### Gap between filled and empty levels, defect formation energy and maximum shift of a host atom in a set of point defects in crystals that contain selenium

The gap between filled and empty levels, defect formation energy and maximum shift of a host atom shown for the following 10 point defects in crystals that contain selenium were obtained by calculation, with rev-vdW-DF2 as the method and VASP as the code.

| crystal | crystal structure | defect | gap between filled and empty levels (eV) | defect formation energy (eV) | max. shift of a host atom (Å) |
|---|---|---|---|---|---|
| Mo2TeSe3 | P3m1 | Se-on-Te antisite, cell of 24 atoms | 0.705 | −0.8 | 0.033 |
| WMo3Te6Se2 | P3m1 | Te-on-Se antisite (site 1 of 2), cell of 36 atoms | 0.425 | 0.5 | 0.087 |
| Sb4Te2Se3S | Cm | Se-on-Te antisite (site 2 of 2), cell of 30 atoms | 0.382 | −0.2 | 0.043 |
| Pb2SeS | P4/nmm | Se-on-Pb antisite (next to 1 S and 5 Se), cell of 32 atoms | 0.215 | 2.2 | 0.320 |
| WMoTe2Se2 | P-6m2 | Se vacancy, −0.75% biaxial strain in the (0001) plane, cell of 23 atoms | 0.017 | 3.3 | 0.040 |
| GeSb2Te3Se | R3m | Ge interstitial, cell of 29 atoms | 0.000 | 1.6 | 0.367 |
| Mo2Te3Se | P3m1 | Mo vacancy (next to 6 Te), cell of 23 atoms | 0.000 | 2.9 | 0.096 |
| Mo2TeSeS2 | P3m1 | Mo-on-Se antisite (site 2 of 2), cell of 36 atoms | 0.000 | 4.6 | 0.119 |
| MoTeSe | Cm | Mo vacancy (next to 1 Se and 5 Te), cell of 23 atoms | 0.000 | 3.0 | 0.322 |
| WMoTe3Se | P3m1 | Mo-on-Te antisite (site 2 of 3), cell of 24 atoms | 0.000 | 3.7 | 0.300 |

In most cases, a crystal whose gap between filled and empty levels is larger has a lower defect formation energy. One exception is the Se vacancy in WMoTe2Se2. Its gap between filled and empty levels of 0.017 eV is larger than the 0.000 eV of the Ge interstitial in GeSb2Te3Se, but its defect formation energy, 3.3 eV, is higher than that of the Ge interstitial in GeSb2Te3Se, 1.6 eV. The energies refer to neutral defects, formed by exchanging atoms with the pure elements.